## Computed Fermi velocity, density of states near the Fermi level, formation energy and volume per atom for crystals of space group P3m1 that contain cobalt

The table gives the Fermi velocity, density of states near the Fermi level, formation energy and volume per atom calculated for 14 crystals of space group P3m1 that contain cobalt. The calculations were performed with Quantum ESPRESSO 7.5 at the PBEsol level.

```
crystal   mean Fermi velocity (×10⁵ m/s)  DOS within 0.2 eV of the Fermi level (states/eV per atom)  formation energy (eV/atom)  volume per atom (Å³)
Fe2CoNi                              2.1                                                       1.76                      0.0895                  9.95
MnFe2Co                              2.8                                                       1.31                      0.0082                  9.91
CoNi2Ru                              2.6                                                       1.29                      0.1206                 11.30
FeCoNi                               2.5                                                       1.19                      0.0310                 10.66
CoNiPd                               3.1                                                       1.19                      0.0792                 12.04
MnCoRu2                              3.3                                                       1.17                      0.0886                 11.89
Co2NiRu                              2.8                                                       1.16                      0.1236                 11.26
CoNiMo                               3.1                                                       1.15                      0.2181                 12.13
AlCoIr2                              2.7                                                       1.10                     −0.1451                 13.11
AlCoRh                               3.0                                                       0.89                     −0.2400                 12.55
AlCoCu                               2.5                                                       0.87                     −0.0062                 11.93
ZnCoSO                               1.3                                                       0.71                     −0.5423                 14.53
AlCoAg2                              3.8                                                       0.67                      0.0519                 14.59
CrCoTeSe                             2.5                                                       0.59                     −0.0609                 17.71
```

The volume per atom ranges from 9.91 Å³ for MnFe2Co to 17.71 Å³ for CrCoTeSe. In most cases, the volume per atom is smaller where the density of states near the Fermi level is higher. A deviation is observed for CoNiPd compared with Co2NiRu. Its density of states near the Fermi level is higher (1.19 states/eV per atom against 1.16 states/eV per atom), but its volume per atom (12.04 Å³) is larger than that of Co2NiRu (11.26 Å³). Averaged over the 3 crystals that contain iron, the volume per atom is 10.17 Å³. For the rest of the table, the average is 13.00 Å³.